# Formation energy, c-axis thermal expansion coefficient at 300 K and Grüneisen parameter for a set of crystals of space group R-3m

All the values in the table below come from calculations, not measurements: PET-OMAD-S in UPET was used to work out the formation energy, c-axis thermal expansion coefficient at 300 K and Grüneisen parameter of 7 crystals of space group R-3m.

| crystal | formation energy (eV/atom) | c-axis thermal expansion coefficient at 300 K (×10⁻⁶/K) | Grüneisen parameter at 300 K |
|---|---|---|---|
| Al4C3 | -0.10 | 6 | 1.134 |
| MgCdSe2 | -0.85 | 27 | 1.859 |
| Al2AsP | -0.30 | -24 | 1.520 |
| Ca2PBr | -1.64 | 37 | 1.654 |
| Li3Al2 | -0.18 | 31 | 1.250 |
| Y2ScGaN4 | -1.44 | 12 | 2.239 |
| YScIn2N4 | -0.89 | 9 | 1.811 |

The highest formation energy in this table is that of Al4C3, -0.10 eV/atom, while the lowest is that of Ca2PBr, -1.64 eV/atom. As a rule, crystals with a higher formation energy have a smaller Grüneisen parameter, though there are exceptions. Compared with Ca2PBr, MgCdSe2 has the higher formation energy (-0.85 eV/atom against -1.64 eV/atom), yet its Grüneisen parameter of 1.859 is larger than the 1.654 of Ca2PBr. Among the crystals in the table, 3 contain aluminium. Their mean formation energy is -0.19 eV/atom, whereas the mean for the others is -1.21 eV/atom.